The minimum direct gap, ionisation energy and electron affinity of 14 films that contain silicon fill the table below. None of these numbers is measured. CP2K computes them all with LDA. Before these calculations, PBE relaxes the crystal structures.

| crystal | crystal structure | film | minimum direct gap (eV) | ionisation energy (eV) | electron affinity (eV) |
|---|---|---|---|---|---|
| Si4Ge(100) | C2/m | 5.6 Å, H-capped | 1.841 | 5.14 | 3.3 |
| SiC(110) | zinc blende | 15.5 Å, H-capped | 1.730 | 5.03 | 3.3 |
| Si3Ge2Sn(11-20) | P3m1 | 6.1 Å, H-capped | 1.483 | 4.68 | 3.2 |
| SiGe(010) | Cm | 6.0 Å, H-capped | 1.456 | 4.59 | 3.1 |
| SiSn(11-20) | P3m1 | 6.4 Å, H-capped | 1.378 | 4.81 | 3.6 |
| Si2Ge3Sn(100) | I-4m2 | 6.1 Å, H-capped | 1.081 | 4.38 | 3.3 |
| CaAl2Si2(11-20) | P-3m1 | 8.3 Å | 0.829 | 4.04 | 3.6 |
| CaAl2SiPb(11-20) | P3m1 | 4.3 Å | 0.797 | 4.48 | 3.7 |
| Si2Ge(001) | C2/m | 13.5 Å, H-capped | 0.719 | 4.27 | 3.6 |
| Si3GeC2(100) | Imm2 | 9.7 Å | 0.676 | 5.34 | 4.8 |
| Zn3Si2GeN6(10-10) | P31m | 14.0 Å | 0.513 | 5.38 | 4.9 |
| CdSiAs2(11-20) | R3m | 8.3 Å | 0.510 | 4.98 | 4.6 |
| Si2GeC(010) | Cm | 6.9 Å | 0.439 | 5.06 | 4.7 |
| SiGe2C3(010) | Cm | 9.6 Å | 0.396 | 4.72 | 4.6 |

Where the electron affinity is larger, the minimum direct gap tends to be smaller. With an electron affinity of 3.3 eV, Si4Ge(100) outranks SiGe(010) at 3.1 eV. Its minimum direct gap, however, comes out larger: 1.841 eV for Si4Ge(100) against 1.456 eV for SiGe(010). Between SiGe2C3(010), at 0.396 eV, and Si4Ge(100), at 1.841 eV, lie the minimum direct gaps of all the other crystals.